VASP 6.6.1 calculations with PBEsol give the volume per atom, elastic constant C33, minimum optical phonon frequency and elastic constant C44 of the 8 crystals of space group R-3m listed here.

```
crystal  volume per atom (Å³)  C33 (GPa)  min. optical phonon at Γ (cm⁻¹)  C44 (GPa)
GaCuO2                   10.9      496.9                              131       29.8
GaInN2                   11.0      413.9                              127      107.5
NaInF4                   12.8       80.5                              113       30.9
LiBiSe2                  23.4       60.8                               70       23.5
CaPbTe2                  32.6       64.3                               61       37.0
GaCuSe2                  22.4      235.0                               59        1.6
K4CdP2                   35.1       42.7                               52        5.8
Li7AgO4                  12.5       86.1                             -108        5.5
```

K4CdP2 has the largest volume per atom (35.1 Å³), GaCuO2 the smallest (10.9 Å³). A higher elastic constant C33 tends to go with a smaller volume per atom. The trend does not hold for CaPbTe2 and LiBiSe2: with a higher elastic constant C33 (64.3 GPa against 60.8 GPa), CaPbTe2 has a larger volume per atom (32.6 Å³ against 23.4 Å³).

Negative entries in the phonon table denote imaginary frequencies and indicate that the structure is unstable in this form.